# Minimum optical phonon frequency, band gap and lattice parameter a of crystals of space group P-62m that contain phosphorus

The table lists the minimum optical phonon frequency, band gap and lattice parameter a of 6 crystals of space group P-62m that contain phosphorus, calculated with PBEsol in the unnamed code.

<table>
<tr><th>crystal</th><th>min. optical phonon at Γ (cm⁻¹)</th><th>band gap (eV)</th><th>a (Å)</th></tr>
<tr><td>CaLiP</td><td>149.9</td><td>1.3</td><td>6.90</td></tr>
<tr><td>Nb6As5P</td><td>133.2</td><td>0.0</td><td>5.83</td></tr>
<tr><td>BaLiP</td><td>74.2</td><td>0.7</td><td>7.55</td></tr>
<tr><td>Ta6As5P</td><td>111.1</td><td>0.0</td><td>5.82</td></tr>
<tr><td>SrLiP</td><td>99.0</td><td>1.2</td><td>7.24</td></tr>
<tr><td>Mo6As5P</td><td>132.8</td><td>0.0</td><td>5.71</td></tr>
</table>

Along CaLiP 1.3 eV, SrLiP 1.2 eV, BaLiP 0.7 eV, where only one element changes down a group, each step lowers the band gap. In most cases, the crystals with the larger lattice parameter a also have the larger band gap. A departure from this pattern appears for BaLiP and CaLiP. The lattice parameter a is larger for BaLiP (7.55 Å) than for CaLiP (6.90 Å), yet the band gap is smaller for BaLiP (0.7 eV) than for CaLiP (1.3 eV). Separating the 3 crystals that contain lithium from the rest gives mean band gap values of 1.1 eV and 0.0 eV, respectively. Calculated band gaps at the PBEsol level are usually smaller than measured band gaps.